For 11 nitrogen-doped crystals, the substitution energy, gap between filled and empty levels and distance to the site's neighbours were calculated with HSE06 in the unnamed code. The values are collected in the following table.

| crystal | crystal structure | defect | substitution energy (eV) | gap between filled and empty levels (eV) | mean distance to neighbours (Å) |
|---|---|---|---|---|---|
| La2MgHfO6 | P2_1/c | N-doped, cell of 40 atoms | 5.6 | 2.353 | 2.15 |
| Ba2LaTaO6 | R-3 | N-doped, cell of 30 atoms | 5.4 | 2.004 | 2.08 |
| Na3InP2O8 | C2/m | N-doped, cell of 42 atoms | 5.1 | 2.803 | 1.65 |
| InAgSe2O8 | C2/m | N-doped, cell of 48 atoms | 4.7 | 1.869 | 1.70 |
| HgS | zinc blende | N-doped, cell of 32 atoms | 4.4 | 0.000 | 2.18 |
| MgVO3 | Cmcm | N-doped, cell of 40 atoms | 3.9 | 3.180 | 1.57 |
| TiFe4Si3 | P4/mmm | N-doped, cell of 32 atoms | 3.8 | 0.000 | 2.31 |
| CaV2O5 | Pmmn | N-doped, cell of 32 atoms | 3.6 | 2.910 | 1.57 |
| Cu3AsS4 | Pmn2_1 | N-doped, cell of 32 atoms | 2.7 | 0.000 | 1.93 |
| Cu2GeSe2S | Cmc2_1 | N-doped, cell of 36 atoms | 2.1 | 0.000 | 1.96 |
| CdGeP2 | I-42d | N-doped, cell of 32 atoms | 1.3 | 1.346 | 2.15 |

Of the crystals in the table, 6 contain oxygen. Their mean distance to the site's neighbours is 1.79 Å, against 2.11 Å for the others. The distance to the site's neighbours and the gap between filled and empty levels tend to move in opposite directions: where the distance to the site's neighbours is larger, the gap between filled and empty levels is mostly smaller. One counterexample is N-doped La2MgHfO6, whose distance to the site's neighbours of 2.15 Å is larger than that of N-doped Cu3AsS4 (1.93 Å). Its gap between filled and empty levels of 2.353 eV is nevertheless larger than the 0.000 eV found for N-doped Cu3AsS4. Likewise, N-doped CdGeP2 has a larger distance to the site's neighbours than N-doped Cu2GeSe2S (2.15 Å versus 1.96 Å), while its gap between filled and empty levels is larger, at 1.346 eV against 0.000 eV. Each defect is neutral. Its energy is taken for atoms exchanged with the pure elements.